## Results for films that contain selenium: band gap and electron affinity

The band gap and electron affinity of 9 films that contain selenium were computed at the LAK level with VASP. The table below collects the results. Before these calculations, the structures had been relaxed with PBE.

```
crystal          crystal structure                     film  band gap (eV)  electron affinity (eV)
Ge3TeSeS(010)                   Cm                    6.0 Å            1.0                    4.14
SnPbTeSe(11-20)                R3m                    8.9 Å            1.1                    3.61
Lu2SeO2(0001)                    –  12 Å, Se at the surface            1.5                    4.76
Cd3TeSeS(100)                 Imm2                    8.9 Å            1.6                    4.08
SrSnSe2(11-20)                R-3m                    8.8 Å            1.8                    2.34
NaBiTeSe(11-20)                R3m                    4.4 Å            1.9                    3.05
Cd3Se2S(110)                Cmc2_1                    4.2 Å            2.6                    3.70
MgZnSe2(11-20)                 R3m                    8.3 Å            3.0                    3.40
BaSeO4(100)                   Pnma                    9.2 Å            4.3                    1.85
```

The largest band gap was found for BaSeO4(100), at 4.3 eV. The smallest band gap belonged to Ge3TeSeS(010), at 1.0 eV. A larger electron affinity generally went together with a smaller band gap. Against this tendency, the band gap of Cd3TeSeS(100) (1.6 eV) was larger than that of SnPbTeSe(11-20) (1.1 eV), even though its electron affinity was larger (4.08 eV against 3.61 eV).